**Results for point defects in crystals that contain nitrogen: distance to the site's neighbours, substitution energy and density of states near the Fermi level**

Below are calculated values for 10 point defects in crystals that contain nitrogen. The table gives the distance to the site's neighbours, substitution energy and density of states near the Fermi level, computed with PBEsol in VASP 6.6.1.

| crystal | crystal structure | defect | mean distance to neighbours (Å) | substitution energy (eV) | DOS within 0.4 eV of the Fermi level (states/eV per atom) |
|---|---|---|---|---|---|
| TiN | rock salt | Rh-doped, cell of 32 atoms | 2.138 | 5.9 | 0.46 |
| WMo3N4 | P-6m2 | B-doped, cell of 32 atoms | 2.181 | 0.2 | 0.38 |
| Hf4CrN5 | I4/m | C-doped, cell of 30 atoms | 2.193 | 1.7 | 0.38 |
| YSc2N3 | P-3m1 | Hf-doped, cell of 36 atoms | 2.233 | -1.3 | 0.07 |
| Zr2Hf2CN3 | R-3m | Ta-doped, cell of 32 atoms | 2.234 | 1.7 | 0.27 |
| HfTi2N3 | P-3m1 | Na-doped, cell of 24 atoms | 2.255 | 2.5 | 0.34 |
| ZrHfN2 | P-6m2 | Sc-doped, cell of 36 atoms | 2.276 | -0.1 | 0.25 |
| Ti2CN | P4/mmm | P-doped, cell of 32 atoms | 2.278 | 1.8 | 0.33 |
| ZrHf3C3N | R3m | P-doped, cell of 32 atoms | 2.434 | 1.1 | 0.20 |
| ZrMoN2 | P-6m2 | Pb-doped, cell of 36 atoms | 2.497 | 4.4 | 0.39 |

Rh-doped TiN has the highest substitution energy in the table, 5.9 eV. Hf-doped YSc2N3 has the lowest, -1.3 eV. Crystals with a higher density of states near the Fermi level mostly have a higher substitution energy as well. B-doped WMo3N4 and Ta-doped Zr2Hf2CN3 break the tendency. With 0.38 states/eV per atom, B-doped WMo3N4 has a higher density of states near the Fermi level than Ta-doped Zr2Hf2CN3, which has 0.27 states/eV per atom. Yet the substitution energy of B-doped WMo3N4, 0.2 eV, is lower than that of Ta-doped Zr2Hf2CN3, 1.7 eV. Of the crystals in the table, 3 contain titanium. They average 3.4 eV in substitution energy. The remaining crystals average 1.1 eV.

The defect energies are for neutral defects. Atoms are exchanged with the pure elements.